## Computed maximum lasting d-shell moment, maximum instantaneous d-shell moment and Sommerfeld coefficient of crystals that contain nickel

For 9 crystals that contain nickel, the maximum lasting d-shell moment, maximum instantaneous d-shell moment and Sommerfeld coefficient given here were obtained from calculations with PBEsol+DMFT, performed in w2dynamics. Prior to these calculations, the structures were relaxed with r2SCAN. The calculations assume a paramagnet at 600 K.

```
crystal                max. lasting moment of a d shell (μB)  max. instantaneous moment of a d shell (μB)  Sommerfeld coefficient γ (mJ/(K²·mol of atoms))
AlNi2Cu3O6 (C2/m)                                        1.7                                        1.776                                             5.06
Co2Ni5Pt (I4/mmm)                                        1.4                                        1.814                                            25.05
CoNi3Cu4 (R3m)                                           1.0                                        1.646                                             8.89
Al2Ni2CuAg5 (Pm)                                         0.4                                        1.012                                             2.60
TaVNi4 (Pmmn)                                            0.3                                        1.898                                             1.92
NiSnSb (half-Heusler)                                    0.1                                        0.959                                             1.60
Zr6In2Ni (P-62m)                                         0.0                                        1.075                                             3.22
InNiSn (half-Heusler)                                    0.0                                        0.943                                             0.93
NiPtGe (P4/nmm)                                          0.0                                        0.960                                             0.31
```

A larger maximum instantaneous d-shell moment is, for the most part, accompanied by a larger Sommerfeld coefficient. One deviation concerns TaVNi4 and CoNi3Cu4. The maximum instantaneous d-shell moment is larger for TaVNi4, at 1.898 μB against 1.646 μB, but the Sommerfeld coefficient of TaVNi4, 1.92 mJ/(K²·mol of atoms), is smaller than that of CoNi3Cu4, 8.89 mJ/(K²·mol of atoms). Among the crystals in the table, TaVNi4 has the largest maximum instantaneous d-shell moment, at 1.898 μB, and InNiSn has the smallest maximum instantaneous d-shell moment, at 0.943 μB.